For 11 crystals that contain titanium, the table reports the longitudinal speed of sound, elastic constant C13, elastic constant C11 and shear modulus. These are calculated values: VASP was used with PBEsol throughout.

```
crystal             longitudinal speed of sound (km/s)  C13 (GPa)  C11 (GPa)  shear modulus (GPa)
TiSiN2 (R-3m)                                     11.0      101.4     650.79                  249
Ti2NbC2N (I4mm)                                    9.6      128.4     567.04                  209
TiNbN2 (P-6m2)                                     8.9      116.8     557.46                  188
Ti3AlN2 (P6_3/mmc)                                 8.8      115.8     362.36                  134
TiWN (I4_1md)                                      6.2      177.3     549.67                  131
SrCaTi2O6 (P4/mmm)                                 8.6      101.6     354.49                  112
ZrTiCo2P2 (P-4m2)                                  7.2      122.6     325.89                   99
CaTiO3 (R-3)                                       7.8       83.9     273.08                   63
ZrTiPd2Sn2 (P-4m2)                                 5.1      100.5     214.53                   57
LiTiS2 (R-3m)                                      6.5       37.5     159.02                   48
KTiS2 (P-3m1)                                      6.0       35.5     107.33                   38
```

In most cases, a crystal whose longitudinal speed of sound is higher also has a shear modulus that is higher, although there are exceptions. CaTiO3 and TiWN go against this tendency. The longitudinal speed of sound of CaTiO3 (7.8 km/s) is higher than that of TiWN (6.2 km/s), yet its shear modulus (63 GPa) is lower than the shear modulus of TiWN (131 GPa). The highest longitudinal speed of sound in the table belongs to TiSiN2, at 11.0 km/s. The lowest belongs to ZrTiPd2Sn2, at 5.1 km/s.